This table collects the minimum direct gaps of 6 crystals that contain lead. The values come from rVV10 calculations carried out in Quantum ESPRESSO. Relaxation of the structures was done separately, with PBE, before the present calculations. The mean atomic mass is not a computed result. It follows from the chemical formula.

| crystal | mean atomic mass (u) | minimum direct gap (eV) |
|---|---|---|
| Pb4TeSeS2 (P2/m) | 137.44 | 0.28 |
| RbPbI2Br (P4/mmm) | 125.27 | 1.46 |
| BaSn2PbO6 (I-42m) | 67.79 | 1.27 |
| ScNbPb2O6 (Amm2) | 64.83 | 2.81 |
| PbTiO3 (P4mm) | 60.61 | 2.81 |
| SrTiSnPbO6 (R3m) | 55.74 | 2.91 |

SrTiSnPbO6 shows the largest minimum direct gap of the set, 2.91 eV, and Pb4TeSeS2 the smallest, 0.28 eV. Crystals with a higher mean atomic mass tend to have a smaller minimum direct gap. Compare RbPbI2Br and BaSn2PbO6. The mean atomic mass is higher for RbPbI2Br (125.27 u) than for BaSn2PbO6 (67.79 u), while the minimum direct gap is larger for RbPbI2Br (1.46 eV) than for BaSn2PbO6 (1.27 eV).